A comparison of band gap and effective electron mass in crystals of space group P4mm

Listed below are the band gap and effective electron mass of 8 crystals of space group P4mm, as obtained from calculations at the r2SCAN+rVV10 level with VASP. All structures were first relaxed using rev-vdW-DF2, and the present calculations were performed on these relaxed structures. The mean atomic mass given in the table is not a calculated quantity. It follows directly from the chemical formula.

| crystal | band gap (eV) | mean atomic mass (u) | electron mass (mₑ) |
|---|---|---|---|
| GeSnO2 | 0.9 | 55.8 | 0.279 |
| BaSnO2 | 1.0 | 72.0 | 0.342 |
| MgGeSn4O6 | 0.8 | 55.6 | 0.365 |
| MgSn3O4 | 1.3 | 55.6 | 0.477 |
| CdPb3O4 | 1.6 | 99.8 | 0.478 |
| SrSnO2 | 1.3 | 59.6 | 0.497 |
| MgSnO2 | 1.9 | 43.8 | 0.519 |
| MgPbO2 | 2.0 | 65.9 | 0.558 |

On the whole, a larger effective electron mass is accompanied by a larger band gap. An exception is MgGeSn4O6. Its effective electron mass (0.365 mₑ) is larger than that of GeSnO2 (0.279 mₑ), yet its band gap, 0.8 eV, is smaller than the 0.9 eV of GeSnO2. The band gap ranges from 0.8 eV for MgGeSn4O6 to 2.0 eV for MgPbO2.